### Debye temperature, shear modulus, formation energy and Poisson's ratio across crystals of space group Pmn2_1

The table lists the Debye temperature, shear modulus, formation energy and Poisson's ratio of 11 crystals of space group Pmn2_1, calculated with PBEsol in the unnamed plane-wave code.

```
crystal    elastic Debye temperature (K)  shear modulus (GPa)  formation energy (eV/atom)  Poisson's ratio
NiRuSi2                           582.74                  119                       -0.66            0.264
PdPtSiGe                          324.36                   63                       -0.60            0.331
SiCN2                            1055.82                  140                       -0.11            0.220
Ge7Sn                             309.69                   40                        0.05            0.239
B2PN                             1271.26                  204                       -0.39            0.155
ZnBi2O6                           324.75                   43                       -0.88            0.291
CsRbPb2I6                         102.89                    6                       -1.20            0.296
YTaO4                             250.11                   18                       -3.15            0.417
AgBiPCl                           191.56                   18                       -0.22            0.313
ScTaO4                            306.96                   25                       -3.14            0.397
Al2AsP                            442.99                   43                       -0.50            0.272
```

Crystals with a higher Debye temperature mostly have a higher shear modulus as well. Al2AsP and PdPtSiGe are an exception. With 442.99 K against 324.36 K, Al2AsP has the higher Debye temperature, yet its shear modulus of 43 GPa is lower than the 63 GPa of PdPtSiGe. Crystals that contain silicon (3 in the table) average 107 GPa in shear modulus, the rest 50 GPa. At 204 GPa, the shear modulus of B2PN is the highest in the table. At 6 GPa, that of CsRbPb2I6 is the lowest.